Results for crystals of space group R-3m that contain molybdenum: mean nearest-neighbour distance, density and formation energy

This table lists the mean nearest-neighbour distance, density and formation energy of 10 crystals of space group R-3m that contain molybdenum. All values were calculated with PBE in GPAW.

```json
[
  {"crystal": "AgMo", "mean nearest-neighbour distance (Å)": 2.7703, "density (g/cm³)": 10.3, "formation energy (eV/atom)": 0.5035},
  {"crystal": "WMo", "mean nearest-neighbour distance (Å)": 2.7248, "density (g/cm³)": 14.2, "formation energy (eV/atom)": 0.3900},
  {"crystal": "NbMo", "mean nearest-neighbour distance (Å)": 2.7385, "density (g/cm³)": 9.1, "formation energy (eV/atom)": 0.2562},
  {"crystal": "CrMoC2", "mean nearest-neighbour distance (Å)": 2.1050, "density (g/cm³)": 7.4, "formation energy (eV/atom)": 0.0823},
  {"crystal": "Ti4AlMo2Sn", "mean nearest-neighbour distance (Å)": 2.7328, "density (g/cm³)": 6.6, "formation energy (eV/atom)": -0.2842},
  {"crystal": "NbMo2B6", "mean nearest-neighbour distance (Å)": 1.9567, "density (g/cm³)": 7.2, "formation energy (eV/atom)": -0.4586},
  {"crystal": "HfMoC2", "mean nearest-neighbour distance (Å)": 2.2313, "density (g/cm³)": 10.9, "formation energy (eV/atom)": -0.4955},
  {"crystal": "TiMo2B6", "mean nearest-neighbour distance (Å)": 1.9496, "density (g/cm³)": 6.4, "formation energy (eV/atom)": -0.5793},
  {"crystal": "Ti2MoB6", "mean nearest-neighbour distance (Å)": 1.9604, "density (g/cm³)": 5.5, "formation energy (eV/atom)": -0.8402},
  {"crystal": "TiMoN2", "mean nearest-neighbour distance (Å)": 2.1228, "density (g/cm³)": 7.3, "formation energy (eV/atom)": -0.9210}
]
```

The mean nearest-neighbour distance spans a range from 1.9496 Å for TiMo2B6 to 2.7703 Å for AgMo. Compare the formation energy with the mean nearest-neighbour distance. On the whole, a higher formation energy comes with a larger mean nearest-neighbour distance. The tendency does not always hold. For NbMo2B6 the formation energy is -0.4586 eV/atom, for TiMoN2 it is -0.9210 eV/atom. The mean nearest-neighbour distance of NbMo2B6 is 1.9567 Å, which is smaller than the 2.1228 Å of TiMoN2.